### Point defects in crystals that contain hafnium, calculated distance to the site's neighbours and change in volume per atom

The table below lists the distance to the site's neighbours and change in volume per atom of 8 point defects in crystals that contain hafnium, calculated at the PET-OMat-S level with UPET 0.3.1.

| crystal | crystal structure | defect | mean distance to neighbours (Å) | change in volume (%) |
|---|---|---|---|---|
| HfSiC2 | R3m | Ga-doped, +2.25% biaxial strain in the (0001) plane, cell of 28 atoms | 2.20 | 0.209 |
| Zr2HfTi3N6 | P3m1 | 16.7% O | 2.30 | 0.445 |
| ZrHfSi2O8 | I-4m2 | Al-doped, cell of 36 atoms | 1.75 | 1.175 |
| ZrHfO4 | P-4m2 | 6.25% F | 2.20 | 0.308 |
| ZrHf3Ti2N6 | C2/m | V-doped, cell of 24 atoms | 2.22 | -0.363 |
| HfC | I4/mmm | B-doped, −0.8% biaxial strain in the (001) plane, cell of 32 atoms | 2.35 | 0.330 |
| HfN | rock salt | 3.7% Mn | 2.29 | -0.225 |
| ThHf2O6 | P-31m | 16.7% N | 2.26 | 1.880 |

The change in volume per atom ranges from -0.363 % for V-doped ZrHf3Ti2N6 to 1.880 % for ThHf2O6 with 16.7% N. The distance to the site's neighbours shows no clear dependence on the change in volume per atom in these results. Splitting the table, the 3 crystals that contain oxygen give a mean change in volume per atom of 1.121 % and the others 0.079 %.